Calculated outward shift of the neighbours, defect formation energy and maximum atomic spin moment for 6 silicon vacancies are given in the table. The calculations used PBEsol as implemented in VASP 6.6.1.

| crystal | crystal structure | defect | mean outward shift of neighbours (Å) | defect formation energy (eV) | max. spin moment of an atom (μB) |
|---|---|---|---|---|---|
| MgSiO3 | C2/m | Si vacancy, cell of 29 atoms | 0.242 | 10.932 | 0.26 |
| Si5SnC6 | P3m1 | Si vacancy (site 3 of 5), cell of 47 atoms | 0.251 | 6.919 | 0.08 |
| SiSn | P3m1 | Si vacancy (site 2 of 3), cell of 23 atoms | -0.324 | 1.325 | 0.00 |
| LaNbSi2O8 | I-4m2 | Si vacancy (site 1 of 2), cell of 35 atoms | 0.405 | 11.630 | 0.47 |
| SiC | Imm2 | Si vacancy, −3% biaxial strain in the (110) plane, cell of 31 atoms | 0.093 | 7.558 | 0.27 |
| Si2N2O | Cmc2_1 | Si vacancy, cell of 29 atoms | 0.086 | 13.272 | 0.60 |

The maximum atomic spin moment and the defect formation energy broadly rise together. Crystals with a larger maximum atomic spin moment mostly also have a higher defect formation energy. This does not hold for the Si vacancy in SiC and the Si vacancy in MgSiO3. Although the maximum atomic spin moment of the Si vacancy in SiC is larger (0.27 μB compared with 0.26 μB), its defect formation energy is lower (7.558 eV compared with 10.932 eV). Averaged over the 3 crystals that contain oxygen, the defect formation energy is 11.945 eV. For the rest of the table the mean is 5.267 eV.

The defect energies are for neutral defects, with atoms exchanged against the pure elements.